## Maximum zone-centre phonon frequency without LO shift and mean nearest-neighbour distance of crystals of space group P-4m2

Below are the maximum zone-centre phonon frequency without LO shift and mean nearest-neighbour distance of 7 crystals of space group P-4m2. They come from PET-OMAD-S calculations in UPET. Mean atomic masses are taken from the formula alone.

| crystal | max. phonon at Γ, no LO shift (cm⁻¹) | mean nearest-neighbour distance (Å) | mean atomic mass (u) |
|---|---|---|---|
| MgZnO2 | 530.2 | 1.97 | 30.42 |
| ZnBeS2 | 570.3 | 2.17 | 34.63 |
| Al3InAs4 | 370.0 | 2.48 | 61.93 |
| Al2SbAs | 349.8 | 2.53 | 62.66 |
| SiGe7 | 380.6 | 2.43 | 67.06 |
| Hf3WO8 | 658.0 | 2.07 | 70.61 |
| MgHg3O4 | 528.9 | 2.15 | 86.26 |

The largest mean nearest-neighbour distance in the table belongs to Al2SbAs (2.53 Å). The smallest mean nearest-neighbour distance belongs to MgZnO2 (1.97 Å). In most cases, a higher maximum zone-centre phonon frequency without LO shift goes with a smaller mean nearest-neighbour distance. ZnBeS2 and MgZnO2 go against this trend. The maximum zone-centre phonon frequency without LO shift of ZnBeS2 is higher (570.3 cm⁻¹ against 530.2 cm⁻¹). Yet its mean nearest-neighbour distance is larger: 2.17 Å against 1.97 Å.